Computed values of minimum optical phonon frequency and mean nearest-neighbour distance for crystals of three elements

The table lists the minimum optical phonon frequency and mean nearest-neighbour distance of 10 crystals of three elements, as calculated with PET-MAD-S 1.6+D3(BJ) in UPET.

| crystal | min. optical phonon at Γ (cm⁻¹) | mean nearest-neighbour distance (Å) |
|---|---|---|
| LiBiCl4 (C2/m) | 64.78 | 2.63 |
| Co2SiGe (P2_1) | 123.31 | 2.30 |
| Sc4AlN5 (C2/m) | 218.73 | 2.15 |
| NaHgSb (P6_3/mmc) | -54.15 | 3.01 |
| ZnHgS2 (P-4m2) | 31.19 | 2.39 |
| Sn2Se3S (C2/m) | 37.64 | 2.64 |
| HfSeS (C2/m) | 56.08 | 2.58 |
| K4HgAs2 (R-3m) | 33.91 | 2.97 |
| Mg3Cd5Te8 (Amm2) | 28.49 | 2.79 |
| GaInS3 (Cmc2_1) | 43.37 | 2.33 |

Crystals with a higher minimum optical phonon frequency tend to have a smaller mean nearest-neighbour distance. This tendency is not followed by LiBiCl4 and ZnHgS2. Although LiBiCl4 has the higher minimum optical phonon frequency (64.78 cm⁻¹ against 31.19 cm⁻¹), its mean nearest-neighbour distance is larger (2.63 Å against 2.39 Å). The minimum optical phonon frequency ranges from -54.15 cm⁻¹ for NaHgSb to 218.73 cm⁻¹ for Sc4AlN5. Where a phonon frequency is shown as negative, an imaginary frequency is meant. A structure with an imaginary frequency is not stable in the form in which it was calculated.